## Crystals of the WC type: minimum optical phonon frequency, lattice parameter a and maximum zone-centre phonon frequency without LO shift

For 6 crystals of the WC type we computed the minimum optical phonon frequency, lattice parameter a and maximum zone-centre phonon frequency without LO shift with HSE06 in the unnamed code, and the results are collected in the table. The mean atomic mass is included for reference and is simply worked out from the formula of each crystal.

```
crystal  min. optical phonon at Γ (cm⁻¹)  a (Å)  max. phonon at Γ, no LO shift (cm⁻¹)  mean atomic mass (u)
HfSe                               217.0  3.506                                 220.9                 128.7
ZrSe                               238.4  3.555                                 244.6                  85.1
TiSe                               266.1  3.385                                 300.6                  63.4
TiC                               -180.9  3.024                                 412.9                  29.9
TaC                                504.6  3.038                                 511.9                  96.5
NbN                                550.6  2.934                                 561.6                  53.5
```

Crystals with a larger lattice parameter a tend to have a lower maximum zone-centre phonon frequency without LO shift, though this is not a strict rule. The tendency does not hold for ZrSe and HfSe. The lattice parameter a of ZrSe is larger, 3.555 Å compared with 3.506 Å, but its maximum zone-centre phonon frequency without LO shift, 244.6 cm⁻¹, is higher than that of HfSe, 220.9 cm⁻¹. ZrSe has the largest lattice parameter a in the table, at 3.555 Å, and NbN has the smallest lattice parameter a, at 2.934 Å. A word on the phonon table for those new to it: negative frequencies are how imaginary ones are written, and any structure that has them is not stable in this form.